This table holds the minimum direct gap and layer spacing of 11 sheets that contain tungsten. The numbers come from rVV10 calculations run in the unnamed code.

```
crystal                        form  minimum direct gap (eV)  layer spacing (Å)
WSe2                       4 layers                    1.435             6.5963
ZnWO4                      3 layers                    3.331             6.3598
Ag2WSe4                    2 layers                    1.305             5.2299
WMoTe3S                    2 layers                    1.027             7.1562
HfW2O8                     2 layers                    3.762             5.9030
WTe2                       2 layers                    0.970             7.1362
WMoTe2S2                   2 layers                    0.992             6.9313
W2Mo3Se7S3                 2 layers                    1.297             6.4969
W2MoS6                     3 layers                    1.443             6.2279
WMoSe4                     2 layers                    1.292             6.5890
WTeSe       turned 180°, Se over Te                    0.743             7.4004
```

As a rule, a larger minimum direct gap comes with a smaller layer spacing. There may be exceptions. Not all crystals follow it. ZnWO4 has a larger minimum direct gap than Ag2WSe4, 3.331 eV versus 1.305 eV. Its layer spacing, however, is larger: 6.3598 Å versus 5.2299 Å.

Likewise, WSe2 does not follow the trend when set against W2Mo3Se7S3. Its minimum direct gap is larger (1.435 eV versus 1.297 eV). But its layer spacing is larger (6.5963 Å versus 6.4969 Å). Take the 4 crystals that contain tellurium. On average, their minimum direct gap is 0.933 eV. The other crystals average 1.981 eV.